The table below gives the net spin moment per atom, band gap and formation energy of 10 crystals that contain oxygen, as calculated with r2SCAN in VASP 6.6.1.

```
crystal    structure  net moment per atom (μB)  band gap (eV)  formation energy (eV/atom)
MgCd2NiO4       P3m1                      0.26           0.00                       −1.47
Sr2FeO3         Immm                      0.67           0.20                       −2.51
MnCuO2        I4_122                      0.99           0.00                       −1.32
LaCrO3          R-3c                      0.00           2.41                       −3.22
NaTi2O4         Pnma                      0.14           0.00                       −3.07
LaFe2BiO6         R3                      1.00           0.40                       −2.10
SrCaRu2O6       Imm2                      0.40           0.00                       −2.08
HfTi2WO8        Cmmm                      0.17           0.00                       −3.12
Co2NiO4       spinel                      0.29           0.00                       −1.27
Ca3HfCrO7       I4mm                      0.17           0.00                       −3.09
```

The formation energy ranges from −3.22 eV/atom for LaCrO3 to −1.27 eV/atom for Co2NiO4. Taken as a whole, the table shows a higher formation energy for crystals whose net spin moment per atom is larger. An exception is found in LaFe2BiO6 and Co2NiO4. The net spin moment per atom of LaFe2BiO6 is larger (1.00 μB against 0.29 μB), but its formation energy, at −2.10 eV/atom, is lower than that of Co2NiO4, at −1.27 eV/atom.